### Calculated degree of spin polarisation near the Fermi level and density of states near the Fermi level of crystals that contain cobalt

Below are the degree of spin polarisation near the Fermi level and density of states near the Fermi level of 8 crystals that contain cobalt, obtained from PBE calculations in VASP 6.6.1. The mean atomic mass requires no calculation, since the formula alone fixes it.

| crystal | mean atomic mass (u) | degree of spin polarisation (%) | DOS within 0.2 eV of the Fermi level (states/eV per atom) |
|---|---|---|---|
| Ca2VCoO6 (P4/mmm) | 28.6 | 65.68 | 0.429 |
| MnAl4CoNi4 (P4mm) | 45.7 | 4.34 | 0.489 |
| CoNi2Cu (Cmmm) | 60.0 | 72.67 | 1.268 |
| Co2CuGe2 (Pmma) | 65.3 | 11.36 | 0.586 |
| Co2Ru (CdI2 type) | 73.0 | 27.19 | 1.493 |
| Fe2Co2Pd3 (I4mm) | 78.4 | 65.00 | 0.865 |
| CoRu (CsCl type) | 80.0 | 46.84 | 1.746 |
| Co2NiIr (Pmm2) | 92.2 | 31.89 | 1.099 |

Ordered by mean atomic mass, the crystals fall roughly into the same order of density of states near the Fermi level. The trend does not hold for Fe2Co2Pd3 relative to CoNi2Cu. The mean atomic mass is higher for Fe2Co2Pd3 (78.4 u) than for CoNi2Cu (60.0 u), while the density of states near the Fermi level is lower for Fe2Co2Pd3 (0.865 states/eV per atom) than for CoNi2Cu (1.268 states/eV per atom). Among these crystals, the density of states near the Fermi level is highest for CoRu (1.746 states/eV per atom) and lowest for Ca2VCoO6 (0.429 states/eV per atom).